Crystals of space group Aem2: computed shear modulus, longitudinal speed of sound, Debye temperature and lattice parameter a

Below are 19 crystals of space group Aem2 with their shear modulus, longitudinal speed of sound, Debye temperature and lattice parameter a. The values were calculated with PET-OMat-S, using UPET 0.3.1.

```
crystal        shear modulus (GPa)  longitudinal speed of sound (km/s)  elastic Debye temperature (K)  a (Å)
Al2Ga2SbAs2P                    37                                5.13                          338.8  8.206
Hf3TaSiGe                       98                                4.75                          352.3  9.086
TiZnCu2Se2S2                    17                                4.35                          231.9  7.714
BeCu2SnSe4                      22                                4.03                          242.2  7.997
CdAg2SiTe4                      12                                3.04                          153.0  8.975
VMoSi2Ge2                      125                                6.95                          581.5  9.165
ZnIn2S4                         19                                3.79                          244.0  7.880
MgCdHg2Te3S                     13                                3.02                          155.4  9.133
CdCu2SiS4                       23                                4.66                          290.0  7.616
MgZnCd2Te4                      15                                3.32                          174.9  9.171
Cd2GeSnAs4                      22                                3.77                          222.4  8.634
CdAg2SnSe4                      12                                3.22                          160.8  8.692
In2CuAgSe4                      16                                3.53                          189.6  8.482
GaInAg2Te4                      13                                3.07                          155.6  9.147
ZrZnCu2Se4                      12                                3.63                          178.3  7.994
Ag2HgGeTe3Se                    13                                3.00                          152.5  8.948
GaCuSiSe4                       21                                3.67                          240.8  8.045
CdAg2SnTe2Se2                   11                                3.05                          147.5  8.998
MgGePb2N4                       24                                4.07                          241.1  7.244
```

There is a tendency for the longitudinal speed of sound to be higher in crystals whose Debye temperature is higher. Not every pair follows the tendency. ZnIn2S4 has a higher Debye temperature than TiZnCu2Se2S2 (244.0 K against 231.9 K), yet its longitudinal speed of sound of 3.79 km/s is lower than the 4.35 km/s of TiZnCu2Se2S2. The same kind of exception occurs for MgCdHg2Te3S and CdAg2SnTe2Se2. Although MgCdHg2Te3S has the higher Debye temperature of the two (155.4 K against 147.5 K), its longitudinal speed of sound is lower: 3.02 km/s against 3.05 km/s. Of the crystals, 6 contain tellurium. Their mean longitudinal speed of sound is 3.08 km/s, that of the others 4.27 km/s.